## Change in volume per atom and distance to the site's neighbours of point defects in crystals that contain gallium

For this exercise we computed the change in volume per atom and distance to the site's neighbours of 13 point defects in crystals that contain gallium with PBEsol, using GPAW, and collected the results in the following table.

| crystal | crystal structure | defect | change in volume (%) | mean distance to neighbours (Å) |
|---|---|---|---|---|
| GaAlSb2 | R3m | Zn-doped, cell of 28 atoms | -0.6 | 2.60 |
| AlGa4As5 | I-4 | Sn-doped, cell of 40 atoms | 2.1 | 2.62 |
| GaCuSe2 | I-42d | Mg-doped, −1.6% biaxial strain in the (001) plane, cell of 32 atoms | 2.2 | 2.54 |
| Al2Ga2SbAs3 | P-4m2 | Si-doped, cell of 32 atoms | -1.6 | 2.45 |
| Ga6SbAs5 | R3 | 10% Si | -0.4 | 2.41 |
| Al2GaInSbAs3 | Pm | Te-doped, cell of 32 atoms | 0.5 | 2.74 |
| Al2Ga3As5 | Cm | C-doped, cell of 30 atoms | -4.2 | 2.02 |
| Ga2In2SbAs3 | R3m | Fe-doped, cell of 32 atoms | -1.2 | 2.41 |
| AlGa | R-3m | Hg-doped, cell of 50 atoms | 0.8 | 2.93 |
| Al2GaIn3As6 | P3m1 | Mg-doped, cell of 36 atoms | -0.5 | 2.56 |
| AlGaSbAs | P3m1 | Sn-doped, cell of 36 atoms | 1.4 | 2.73 |
| Ga2InAs3 | R3 | Zn-doped, cell of 24 atoms | -2.3 | 2.43 |
| ZnAlGaS4 | I-4 | Bi-doped, cell of 35 atoms | 4.5 | 2.74 |

The distance to the site's neighbours is largest for Hg-doped AlGa, at 2.93 Å, and smallest for C-doped Al2Ga3As5, at 2.02 Å. On the whole, the change in volume per atom rises along with the distance to the site's neighbours: where the distance to the site's neighbours is larger, the change in volume per atom is usually larger too.

Not every pair follows the trend. Compare Te-doped Al2GaInSbAs3 and Mg-doped GaCuSe2: the distance to the site's neighbours is 2.74 Å for Te-doped Al2GaInSbAs3 and 2.54 Å for Mg-doped GaCuSe2, while the change in volume per atom is 0.5 % and 2.2 %, so here the change in volume per atom is smaller for the crystal whose distance to the site's neighbours is larger. For the 9 crystals in the table that contain arsenic, the distance to the site's neighbours averages 2.49 Å. The other crystals have a mean distance to the site's neighbours of 2.70 Å.